# Table of formation energy and density of states near the Fermi level for crystals that contain nitrogen

Included here are 16 crystals that contain nitrogen, each with its formation energy and density of states near the Fermi level. The calculations were carried out in VASP at the PBEsol level.

| crystal | formation energy (eV/atom) | DOS within 0.2 eV of the Fermi level (states/eV per atom) |
|---|---|---|
| Ga4SbAs2N (Pmm2) | −0.078 | 0.15 |
| Al3Ga2As2N3 (Cm) | −0.576 | 0.18 |
| Zr2HfMoN4 (C2/m) | −1.611 | 0.21 |
| Ga5SbN4 (I-4m2) | −0.328 | 0.25 |
| Zr3TiN4 (R-3m) | −1.932 | 0.33 |
| Zr2HfNbN4 (Cmmm) | −1.789 | 0.37 |
| Ti2NbCN2 (Imm2) | −1.456 | 0.37 |
| TiMo3N2 (Imm2) | −0.752 | 0.38 |
| GaSb3N4 (P-43m) | 0.597 | 0.44 |
| NaTiIN (R3m) | −0.844 | 0.44 |
| TaMo2SbN2 (P4mm) | −0.158 | 0.44 |
| TaNb2N3 (I4/mmm) | −1.173 | 0.45 |
| Hf3V2N5 (R-3m) | −1.631 | 0.47 |
| Zr3Mo2N5 (R-3m) | −1.303 | 0.49 |
| RbAlCuN2 (P-4m2) | −0.207 | 0.52 |
| MoN (P-62m) | −0.405 | 0.82 |

No consistent link between density of states near the Fermi level and formation energy is apparent in these data. The highest density of states near the Fermi level in the table belongs to MoN (0.82 states/eV per atom), and the lowest to Ga4SbAs2N (0.15 states/eV per atom). The mean density of states near the Fermi level is 0.26 states/eV per atom for the 4 crystals that contain gallium and 0.44 states/eV per atom for those that do not.